### Calculated mean nearest-neighbour distance and band gap of crystals that contain arsenic

Here you find 11 crystals that contain arsenic with their mean nearest-neighbour distance and band gap, each calculated with PBEsol in the unnamed plane-wave code.

```json
[
  {"crystal": "Al6SbAs4P", "structure": "Cm", "mean nearest-neighbour distance (Å)": 2.44, "band gap (eV)": 1.36},
  {"crystal": "AlInAsP", "structure": "Pmm2", "mean nearest-neighbour distance (Å)": 2.45, "band gap (eV)": 1.03},
  {"crystal": "AlIn2As2P", "structure": "Cm", "mean nearest-neighbour distance (Å)": 2.46, "band gap (eV)": 0.62},
  {"crystal": "AlGa4InAs6", "structure": "R3", "mean nearest-neighbour distance (Å)": 2.46, "band gap (eV)": 0.31},
  {"crystal": "LaFe2As2", "structure": "I4/mmm", "mean nearest-neighbour distance (Å)": 2.47, "band gap (eV)": 0.00},
  {"crystal": "AlIn3As2P2", "structure": "R3m", "mean nearest-neighbour distance (Å)": 2.51, "band gap (eV)": 0.43},
  {"crystal": "VCr2As2I2", "structure": "C2/m", "mean nearest-neighbour distance (Å)": 2.55, "band gap (eV)": 0.00},
  {"crystal": "In4AsP3", "structure": "Cm", "mean nearest-neighbour distance (Å)": 2.55, "band gap (eV)": 0.29},
  {"crystal": "GaIn6As7", "structure": "R3m", "mean nearest-neighbour distance (Å)": 2.59, "band gap (eV)": 0.00},
  {"crystal": "AlIn4Sb2As3", "structure": "Cm", "mean nearest-neighbour distance (Å)": 2.61, "band gap (eV)": 0.00},
  {"crystal": "Al3In5Sb6As2", "structure": "Pm", "mean nearest-neighbour distance (Å)": 2.64, "band gap (eV)": 0.00}
]
```

As the mean nearest-neighbour distance rises, the band gap tends to fall. Compare In4AsP3 and LaFe2As2: the mean nearest-neighbour distance is 2.55 Å for In4AsP3 and 2.47 Å for LaFe2As2, while the band gap is 0.29 eV and 0.00 eV. So In4AsP3 has the larger mean nearest-neighbour distance but a larger band gap. If you average the band gap over the 5 crystals that contain phosphorus, you get 0.75 eV. For the remaining crystals you get 0.05 eV.